Calculated degree of spin polarisation near the Fermi level, maximum atomic spin moment and density of states near the Fermi level for crystals that contain platinum

We calculated the degree of spin polarisation near the Fermi level, maximum atomic spin moment and density of states near the Fermi level of 6 crystals that contain platinum with rSCAN. The runs were done in Quantum ESPRESSO 7.5. The table below collects the results. The crystal structures were relaxed beforehand with PBE.

| crystal | structure | degree of spin polarisation (%) | max. spin moment of an atom (μB) | DOS within 0.2 eV of the Fermi level (states/eV per atom) |
|---|---|---|---|---|
| MnFePt2 | Pmmm | 50.7 | 4.10 | 0.47 |
| Mn2Pt | Immm | 29.9 | 4.06 | 0.42 |
| FeNiPdPt | Pmmm | 55.2 | 3.60 | 0.57 |
| CoPt | CsCl type | 75.2 | 2.27 | 0.80 |
| Cr3PtN | Pm-3m | 59.3 | 2.05 | 0.87 |
| Ni2Pt | Immm | 76.9 | 0.86 | 1.26 |

A higher density of states near the Fermi level usually goes with a higher degree of spin polarisation near the Fermi level in this set. An exception appears for Cr3PtN and CoPt. Their densities of states near the Fermi level are 0.87 states/eV per atom and 0.80 states/eV per atom, so the density of states near the Fermi level of Cr3PtN is higher. Their degrees of spin polarisation near the Fermi level are 59.3 % and 75.2 %, so the degree of spin polarisation near the Fermi level of Cr3PtN is lower. The density of states near the Fermi level reaches its maximum of 1.26 states/eV per atom for Ni2Pt. Its minimum, 0.42 states/eV per atom, belongs to Mn2Pt.